Below are 10 crystals that contain indium with their mean nearest-neighbour distance, formation energy and density of states near the Fermi level, calculated with r2SCAN using the unnamed plane-wave code. The mean atomic mass is not a calculated result. It follows from the formula.

<table>
<tr><th>crystal</th><th>mean nearest-neighbour distance (Å)</th><th>formation energy (eV/atom)</th><th>DOS within 0.2 eV of the Fermi level (states/eV per atom)</th><th>mean atomic mass (u)</th></tr>
<tr><td>Ga2In2As3N (R3m)</td><td>2.3556</td><td>-0.2164</td><td>0.076</td><td>76</td></tr>
<tr><td>Ga2InSb2P (P3m1)</td><td>2.5504</td><td>-0.2020</td><td>0.073</td><td>88</td></tr>
<tr><td>In3Ni2Cu2Sn (Pmm2)</td><td>2.5757</td><td>-0.0059</td><td>0.459</td><td>88</td></tr>
<tr><td>InAg (C2/m)</td><td>2.8485</td><td>0.0080</td><td>0.303</td><td>111</td></tr>
<tr><td>In3Cu3Sn2 (P4mm)</td><td>2.8682</td><td>0.1672</td><td>0.377</td><td>97</td></tr>
<tr><td>In2AuSn2 (C222)</td><td>2.8700</td><td>-0.0811</td><td>0.354</td><td>133</td></tr>
<tr><td>InAu6Sn (P-6m2)</td><td>2.8830</td><td>-0.0582</td><td>0.309</td><td>177</td></tr>
<tr><td>In2Ag (I4/mcm)</td><td>2.9303</td><td>-0.0357</td><td>0.378</td><td>113</td></tr>
<tr><td>TmInAu2 (Heusler)</td><td>3.0095</td><td>-0.6604</td><td>2.313</td><td>169</td></tr>
<tr><td>AlIn3 (P4/mmm)</td><td>3.1281</td><td>0.1073</td><td>0.467</td><td>93</td></tr>
</table>

The largest mean nearest-neighbour distance belongs to AlIn3 (3.1281 Å), the smallest mean nearest-neighbour distance to Ga2In2As3N (2.3556 Å). As a rule, a higher density of states near the Fermi level comes with a larger mean nearest-neighbour distance here, with some exceptions. In3Ni2Cu2Sn and InAu6Sn run the other way. The density of states near the Fermi level of In3Ni2Cu2Sn, at 0.459 states/eV per atom, is higher than the 0.309 states/eV per atom of InAu6Sn, yet the mean nearest-neighbour distance of In3Ni2Cu2Sn is smaller, at 2.5757 Å against 2.8830 Å. In3Ni2Cu2Sn and AlIn3 have nearly the same density of states near the Fermi level (0.459 states/eV per atom and 0.467 states/eV per atom) but clearly different mean nearest-neighbour distance (2.5757 Å and 3.1281 Å).